We consider here 10 films with (001) faces, whose surface energy, mean nearest-neighbour distance and ionisation energy were computed with PBEsol in GPAW and are listed in the table that follows.

| crystal | crystal structure | film | surface energy (J/m²) | mean nearest-neighbour distance (Å) | ionisation energy (eV) |
|---|---|---|---|---|---|
| PbS(001) | rock salt | 11.8 Å | 0.223 | 2.72 | 4.4 |
| CaTe(001) | rock salt | 15.7 Å | 0.354 | 3.11 | 4.6 |
| SnF2(001) | P2_12_12_1 | 12.4 Å | 0.115 | 2.07 | 5.6 |
| MgSe(001) | rock salt | 5.4 Å | 0.349 | 2.63 | 5.6 |
| MgZn2O3(001) | Immm | 18.0 Å | 1.760 | 2.09 | 5.8 |
| AgF(001) | rock salt | 9.8 Å | 0.234 | 2.31 | 6.2 |
| NiWO4(001) | P2/c | 4.9 Å | 1.154 | 1.80 | 6.5 |
| SiO2(001) | rutile | 8.1 Å | 2.759 | 1.70 | 6.8 |
| SnO2(001) | Pa-3 | 7.7 Å | 1.653 | 2.01 | 7.3 |
| HfGeO4(001) | I4_1/a | 10.5 Å | 1.170 | 1.84 | 7.6 |

The ionisation energy ranges from 4.4 eV for PbS(001) to 7.6 eV for HfGeO4(001). Taken as a whole, the table shows the ionisation energy decreasing as the mean nearest-neighbour distance increases, albeit not in every case. Compare AgF(001) with SnF2(001): the mean nearest-neighbour distance is larger for AgF(001) (2.31 Å, against 2.07 Å), whereas the ionisation energy is higher (6.2 eV, against 5.6 eV). Another case of this kind concerns SnO2(001) and NiWO4(001). Although the mean nearest-neighbour distance of SnO2(001) is larger (2.01 Å, as opposed to 1.80 Å for NiWO4(001)), its ionisation energy is higher, namely 7.3 eV against 6.5 eV. Averaged over the 5 crystals that contain oxygen, the ionisation energy is 6.8 eV, compared with 5.3 eV for the others.